Here is what I got for 9 single layers. The table lists their net spin moment per atom and work function, all calculated with PBE in GPAW 26.7.0.

\begin{tabular}{lrr}
\hline
crystal & net moment per atom (μB) & work function (eV) \\
\hline
CoC2S2N2 & 0.14 & 5.06 \\
TiVS4 & 0.16 & 5.73 \\
ZrHfV2S8 & 0.17 & 5.88 \\
ZrVS4 & 0.17 & 5.89 \\
HfVS4 & 0.17 & 5.91 \\
VSbTe4 & 0.18 & 5.05 \\
Ca2FeClO3 & 0.60 & 4.72 \\
MnSe & 0.69 & 4.43 \\
FeTe & 0.97 & 4.27 \\
\hline
\end{tabular}

I get the largest net spin moment per atom for FeTe, 0.97 μB, and the smallest net spin moment per atom for CoC2S2N2, 0.14 μB. The work function and the net spin moment per atom run against each other fairly well: a larger work function mostly means a smaller net spin moment per atom, with some exceptions. One case that doesn't fit is ZrVS4 compared with CoC2S2N2. The work function of ZrVS4 is 5.89 eV and that of CoC2S2N2 is 5.06 eV, but the net spin moment per atom of ZrVS4 (0.17 μB) is larger than the 0.14 μB of CoC2S2N2. Averaged over the 5 crystals that contain sulfur, the net spin moment per atom is 0.16 μB. For the rest it is 0.61 μB.